## Volume per atom and minimum optical phonon frequency of crystals with the Heusler structure

This entry collects the volume per atom and minimum optical phonon frequency of 15 crystals with the Heusler structure. All values come from PBEsol calculations run in SIESTA 5.4.2.

| crystal | volume per atom (Å³) | min. optical phonon at Γ (cm⁻¹) |
|---|---|---|
| AlNi2Ag | 12.708 | 194 |
| Zn2NiAu | 13.469 | 135 |
| AlCu2Au | 13.688 | 170 |
| ScZn2Ni | 13.847 | 166 |
| ZnNi2Pb | 14.225 | 114 |
| CuRh2Sn | 14.582 | 165 |
| TiHgPt2 | 16.209 | 91 |
| NaLi2As | 16.381 | 165 |
| LiIn2Rh | 16.864 | 140 |
| LiIn2Pt | 17.575 | 108 |
| Li2InCd | 17.783 | 100 |
| MgInAg2 | 18.550 | 93 |
| Li2CdPb | 19.163 | 83 |
| Li2InSn | 19.167 | 85 |
| Li2MgPb | 19.409 | 143 |

As a rule, though with exceptions, a crystal whose minimum optical phonon frequency is higher has a smaller volume per atom. Not every pair follows it, however. For Li2MgPb the minimum optical phonon frequency is 143 cm⁻¹ and for TiHgPt2 it is 91 cm⁻¹, so Li2MgPb has the higher minimum optical phonon frequency, but its volume per atom of 19.409 Å³ is larger than the 16.209 Å³ found for TiHgPt2.

No crystal here exceeds AlNi2Ag in minimum optical phonon frequency, and none falls below Li2CdPb, whose value of 83 cm⁻¹ compares with 194 cm⁻¹ for AlNi2Ag. Averaged over the 5 crystals that contain indium, the minimum optical phonon frequency is 105 cm⁻¹, against 143 cm⁻¹ for the rest.